Crystals of four elements: densities of states near the Fermi level

The table lists densities of states near the Fermi level for 16 crystals of four elements, calculated with PBEsol in FLEUR. The geometries come from an earlier relaxation with PBE. The mean atomic mass is not a calculated result. It follows from the formula.

```
crystal,mean atomic mass (u),DOS within 0.2 eV of the Fermi level (states/eV per atom)
YTiAl2O6 (P-3m1),28.67,0.283
Ca2TiMoO6 (Fm-3m),32.00,0.326
TiAlCoCu (P4mm),49.33,0.726
SmY2ClO4 (P4/mmm),53.45,0.747
ZnSnAsP (R3m),72.50,0.126
TiNbAl2Ru4 (R-3m),74.88,0.565
MnCoSb2As2 (Pm),84.54,0.462
CaCu2PbSe4 (P4/mmm),86.28,0.325
HfTiTa2Si4 (Pmm2),87.57,0.460
NiPtSiGe (P2_1/m),88.62,0.371
HfTa2NbSi4 (Pmm2),93.20,0.466
HfTaWC3 (Imm2),96.55,0.342
NiPt3Si3Ge (Pm),100.10,0.306
LuHfNbAl (Pmm2),118.34,1.293
LaAgBiSb (P4/nmm),144.38,0.280
GdCdHgPt (F-43m),166.33,0.599
```

Of all entries, LuHfNbAl has the highest density of states near the Fermi level (1.293 states/eV per atom) and ZnSnAsP the lowest (0.126 states/eV per atom). Sorting by mean atomic mass leaves the density of states near the Fermi level without a clear pattern.